Listed below are 13 films with (110) faces that contain silicon with their density of states near the Fermi level and work function. All values were calculated with PBE in VASP. The calculations were done on structures that had previously been relaxed with PBEsol.

```
crystal            crystal structure                     film  DOS within 0.2 eV of the Fermi level (states/eV per atom)  work function (eV)
MnCo2Si(110)                 Heusler                    5.9 Å                                                       0.83               4.711
WMoSi4(110)                   P4/mmm                    4.5 Å                                                       0.70               4.429
HfCo2Si(110)                  P4/mmm                    7.9 Å                                                       0.65               3.920
ZrSi(110)                       Cmcm                   14.0 Å                                                       0.63               2.710
CoNiSi2(110)                  P4/mmm                    7.8 Å                                                       0.59               4.771
NiRuSi2(110)                  P4/mmm                    8.2 Å                                                       0.57               4.685
TiSiGe(110)                     F222                    8.4 Å                                                       0.56               3.996
TiPdSi2(110)                  Pmc2_1                    8.8 Å                                                       0.56               4.465
YAlSi(110)                      Cmcm                   14.8 Å                                                       0.45               4.011
TaNiSi(110)             half-Heusler                    9.9 Å                                                       0.39               4.717
Al6Ni5Ru5Si4(110)                  –  10 Å, Si at the surface                                                       0.29               4.875
NiSi2(110)                  fluorite                    7.6 Å                                                       0.26               4.595
Si2GeC(110)                   Pmn2_1                    9.2 Å                                                       0.23               4.293
```

In this table, the work function does not follow the density of states near the Fermi level in any clear way. Averaged over the 3 crystals that contain cobalt, the density of states near the Fermi level comes to 0.69 states/eV per atom. The other crystals give a mean of 0.46 states/eV per atom.